Each of the 12 crystals with the rock-salt structure below appears with its mean nearest-neighbour distance and Fermi velocity, computed with revTPSS in VASP.

```
crystal,mean nearest-neighbour distance (Å),mean Fermi velocity (×10⁵ m/s)
NiO,2.097,2.29
TaN,2.200,10.11
NbN,2.222,8.02
HfN,2.255,10.92
BAs,2.284,12.69
NdO,2.492,3.02
CuSe,2.533,8.42
CdSe,2.838,3.49
SnAs,2.863,14.72
ScSb,2.920,6.97
CdTe,3.021,5.45
SnSb,3.047,13.70
```

At 14.72 ×10⁵ m/s, the Fermi velocity of SnAs is the highest in the table, while NiO has the lowest, 2.29 ×10⁵ m/s. The mean nearest-neighbour distance and the Fermi velocity show no clear relation in this table. Although the mean nearest-neighbour distance of CdSe (2.838 Å) is close to that of SnAs (2.863 Å), their Fermi velocity differs clearly, at 3.49 ×10⁵ m/s and 14.72 ×10⁵ m/s.